I ran MACE-MPA-0 calculations in MACE for 16 crystals of space group Pmmn, and the table gives the maximum zone-centre phonon frequency without LO shift, volume per atom, density and transverse speed of sound that came out of them.

```
crystal,"max. phonon at Γ, no LO shift (cm⁻¹)",volume per atom (Å³),density (g/cm³),transverse speed of sound (km/s)
Ni3Si2Ge,335.46,12.1,6.973,2.989
Ru3Sb,173.36,15.0,11.795,2.410
MgCdO2,482.67,11.7,5.990,3.228
Zr2HfN3,477.72,12.0,9.257,3.716
Cs3AgGe4,230.09,38.4,4.310,1.350
InAu2Sb,157.30,23.8,10.991,1.151
Cs3CuGe4,238.16,36.5,4.282,1.386
HfVN2,548.84,10.2,10.427,3.312
VCu3,229.68,12.6,7.960,2.546
HfNb3Ge4,241.17,17.4,8.938,2.329
Pb2SeS,188.27,28.8,7.584,1.716
HfNb3C4,637.68,11.6,9.045,3.961
HfNbN2,611.80,11.2,11.063,3.878
ZrNbC2,638.90,12.2,7.059,5.033
NiPtGe,251.48,14.2,12.720,1.982
Cu3Sn,194.55,14.4,8.901,1.997
```

Of all the crystals here, ZrNbC2 has the highest transverse speed of sound (5.033 km/s), while InAu2Sb has the lowest (1.151 km/s). As a tendency, the transverse speed of sound falls as the volume per atom rises in this table. Compare ZrNbC2 with HfVN2. Although ZrNbC2 has the larger volume per atom, 12.2 Å³ against 10.2 Å³, its transverse speed of sound of 5.033 km/s is higher than that of HfVN2, 3.312 km/s. The volume per atom of Ni3Si2Ge (12.1 Å³) is close to that of ZrNbC2 (12.2 Å³). Their transverse speeds of sound, however, differ clearly, at 2.989 km/s and 5.033 km/s. The 4 crystals that contain niobium have a mean transverse speed of sound of 3.800 km/s, the others one of 2.315 km/s.